The table below lists the volume per atom and band gap of 9 crystals of three elements, all calculated with PBEsol in Quantum ESPRESSO.

```
crystal   structure  volume per atom (Å³)  band gap (eV)
CrPbO4         Cmmm                11.692           0.00
CoNiSi2      Pmc2_1                11.577           0.00
LiHgC12      P6/mmm                12.056           0.00
Zr2CN         Fd-3m                12.273           0.00
Mg3HgTe4      P-43m                33.681           1.13
Zn2SeS          R3m                20.692           1.42
GePb3O5      I4/mcm                15.085           1.63
ZrSn3O8       I-42m                11.404           1.85
ZrTiO4         Pnc2                11.221           3.15
```

No clear trend links the volume per atom to the band gap among the entries listed. The 4 crystals that contain oxygen have a mean band gap of 1.66 eV, compared with 0.51 eV for the rest.